Comparing crystals of three elements by formation energy, density, minimum direct gap and mean nearest-neighbour distance

Here we collect 9 crystals of three elements and their formation energy, density, minimum direct gap and mean nearest-neighbour distance. Every value was calculated with LDA, using CP2K.

```json
[
  {"crystal": "AlBiO3", "structure": "I4/mcm", "formation energy (eV/atom)": -2.27, "density (g/cm³)": 9.0, "minimum direct gap (eV)": 1.473, "mean nearest-neighbour distance (Å)": 2.00},
  {"crystal": "NaBiO3", "structure": "R-3", "formation energy (eV/atom)": -1.24, "density (g/cm³)": 6.7, "minimum direct gap (eV)": 1.316, "mean nearest-neighbour distance (Å)": 2.14},
  {"crystal": "AlGa3O6", "structure": "R3", "formation energy (eV/atom)": -2.44, "density (g/cm³)": 6.0, "minimum direct gap (eV)": 3.592, "mean nearest-neighbour distance (Å)": 1.90},
  {"crystal": "ScInO3", "structure": "R3c", "formation energy (eV/atom)": -2.84, "density (g/cm³)": 5.8, "minimum direct gap (eV)": 2.850, "mean nearest-neighbour distance (Å)": 2.06},
  {"crystal": "AlGa5Sb6", "structure": "Pm", "formation energy (eV/atom)": -0.16, "density (g/cm³)": 5.5, "minimum direct gap (eV)": 0.277, "mean nearest-neighbour distance (Å)": 2.62},
  {"crystal": "AlIn2Sb3", "structure": "P3m1", "formation energy (eV/atom)": -0.13, "density (g/cm³)": 5.4, "minimum direct gap (eV)": 0.218, "mean nearest-neighbour distance (Å)": 2.71},
  {"crystal": "Mg2Zn3Se5", "structure": "R3m", "formation energy (eV/atom)": -0.86, "density (g/cm³)": 4.5, "minimum direct gap (eV)": 1.416, "mean nearest-neighbour distance (Å)": 2.45},
  {"crystal": "Al3SbAs2", "structure": "P3m1", "formation energy (eV/atom)": -0.36, "density (g/cm³)": 4.0, "minimum direct gap (eV)": 0.847, "mean nearest-neighbour distance (Å)": 2.47},
  {"crystal": "Al7As5P2", "structure": "R3m", "formation energy (eV/atom)": -0.53, "density (g/cm³)": 3.4, "minimum direct gap (eV)": 2.128, "mean nearest-neighbour distance (Å)": 2.40}
]
```

The minimum direct gap ranges from 0.218 eV for AlIn2Sb3 up to 3.592 eV for AlGa3O6. There is a rough trend that the minimum direct gap is smaller where the mean nearest-neighbour distance is larger. ScInO3 and AlBiO3 go the other way. Although the mean nearest-neighbour distance of ScInO3 (2.06 Å) is larger than that of AlBiO3 (2.00 Å), the minimum direct gap of ScInO3 (2.850 eV) is larger than that of AlBiO3 (1.473 eV). LDA usually gives volumes slightly smaller than measured ones, so the densities come out slightly too high.